Band gaps of crystals of three elements

We calculated band gaps for 14 crystals of three elements with G0W0@LDA, running ABINIT. The values follow. Before these calculations, all structures had been relaxed with PBE. The mean atomic masses are fixed by the formulas and were not calculated.

```
crystal,structure,mean atomic mass (u),band gap (eV)
CdPbF4,P4/mmm,65.93,5.2
GaAlAs2,P3m1,61.64,1.0
GeSiC2,P-4m2,31.18,2.4
RbAu3Se2,P-3m1,139.05,2.5
CsNaTe,P4/nmm,94.50,2.8
GaAlP2,P-4m2,39.66,2.3
Ga2AsP,P3m1,61.34,1.1
LiNbO3,P4mm,29.57,3.7
CsMgF3,cubic perovskite,42.84,10.4
TiSiO4,F-43m,23.32,7.1
Sc2InN3,P-3m1,41.13,2.2
Al2AsP,P3m1,39.96,2.2
KLiTe,P4/nmm,57.88,3.7
SnSiO4,Cmmm,35.13,3.8
```

The band gap is largest for CsMgF3 and smallest for GaAlAs2. Knowing the band gap of a crystal here says little about its mean atomic mass.